**Calculated densities of states near the Fermi level of crystals that contain tellurium**

Given: the densities of states near the Fermi level of 6 crystals that contain tellurium, as calculated with r2SCAN in the unnamed code. The structures had been relaxed beforehand with a different method, r2SCAN+rVV10. The mean atomic mass follows directly from the formula and is not a calculated value.

```
crystal,structure,mean atomic mass (u),DOS within 0.2 eV of the Fermi level (states/eV per atom)
Ga4Te3S3,C2/m,75.79,0.22
Pt2TeSe2S,P3m1,117.96,0.24
Sn2Te,Cmcm,121.67,0.10
TaSnTe4,P2/m,135.01,0.37
WSnTe4,P3m1,135.49,0.44
TaPtTe4,P2/m,147.74,0.58
```

Crystals with a higher density of states near the Fermi level mostly have a higher mean atomic mass. Ga4Te3S3 breaks this tendency: its density of states near the Fermi level is higher than that of Sn2Te (0.22 states/eV per atom against 0.10 states/eV per atom), yet its mean atomic mass is lower (75.79 u against 121.67 u). The density of states near the Fermi level ranges from 0.10 states/eV per atom for Sn2Te to 0.58 states/eV per atom for TaPtTe4.